Table of volume per atom and product of resistivity and mean free path for crystals that contain lithium

This table holds calculated volume per atom and product of resistivity and mean free path for 6 crystals that contain lithium. The method was PBEsol, run in GPAW. Unlike the other columns, the mean atomic mass is fixed by the formula. It was not calculated.

| crystal | structure | volume per atom (Å³) | mean atomic mass (u) | resistivity × mean free path (×10⁻¹⁶ Ω m²) |
|---|---|---|---|---|
| Sr3Li | Fm-3m | 45.54 | 67.45 | 23.201 |
| Li2Sn | antifluorite | 22.82 | 44.20 | 10.179 |
| LiRuPb2 | Heusler | 18.74 | 130.60 | 13.936 |
| Li2MgTl | Heusler | 18.59 | 60.64 | 11.291 |
| LiInAg2 | Heusler | 17.20 | 84.38 | 9.406 |
| Li2InAu | F-43m | 16.69 | 81.42 | 9.690 |

The volume per atom is largest for Sr3Li and smallest for Li2InAu. The values are 45.54 Å³ and 16.69 Å³. Where the product of resistivity and mean free path is larger, the volume per atom is mostly larger too. LiRuPb2 and Li2Sn break the tendency. With 13.936 ×10⁻¹⁶ Ω m², the product of resistivity and mean free path of LiRuPb2 is larger than the 10.179 ×10⁻¹⁶ Ω m² of Li2Sn. Its volume per atom, 18.74 Å³, is smaller than the 22.82 Å³ of Li2Sn.